## Computed work function, density of states near the Fermi level and mean nearest-neighbour distance for a set of films with (100) faces

The following table collects work function, density of states near the Fermi level and mean nearest-neighbour distance for 6 films with (100) faces. These are calculated values, obtained with PBE using Quantum ESPRESSO.

```
crystal        crystal structure                    film  work function (eV)  DOS within 0.2 eV of the Fermi level (states/eV per atom)  mean nearest-neighbour distance (Å)
CaN2(100)                      –  9 Å, Ca at the surface                2.60                                                      0.596                               1.6249
TiSi(100)                   Cmmm                  10.9 Å                3.87                                                      0.681                               2.6221
ZrTe(100)                   Pnma                   3.7 Å                4.34                                                      1.784                               2.8978
VCoNiSi6(100)               I4mm                   3.6 Å                4.56                                                      0.500                               2.3493
Si5Ge3C2(100)              I-4m2                   7.1 Å                4.56                                                      0.220                               2.0953
Rh3SiGe2(100)                  –  9 Å, Si at the surface                4.87                                                      0.603                               2.4150
```

The density of states near the Fermi level of ZrTe(100), 1.784 states/eV per atom, is the highest in the table, while that of Si5Ge3C2(100), 0.220 states/eV per atom, is the lowest. If we compare the density of states near the Fermi level with the mean nearest-neighbour distance, we see a general tendency for a higher density of states near the Fermi level to come with a larger mean nearest-neighbour distance. We should not read too much into this tendency. For CaN2(100) the density of states near the Fermi level is 0.596 states/eV per atom and for VCoNiSi6(100) it is 0.500 states/eV per atom, so CaN2(100) has the higher density of states near the Fermi level. Its mean nearest-neighbour distance, however, is smaller, at 1.6249 Å against 2.3493 Å. CaN2(100) and Rh3SiGe2(100) have nearly the same density of states near the Fermi level (0.596 states/eV per atom and 0.603 states/eV per atom), but clearly different mean nearest-neighbour distances: 1.6249 Å and 2.4150 Å.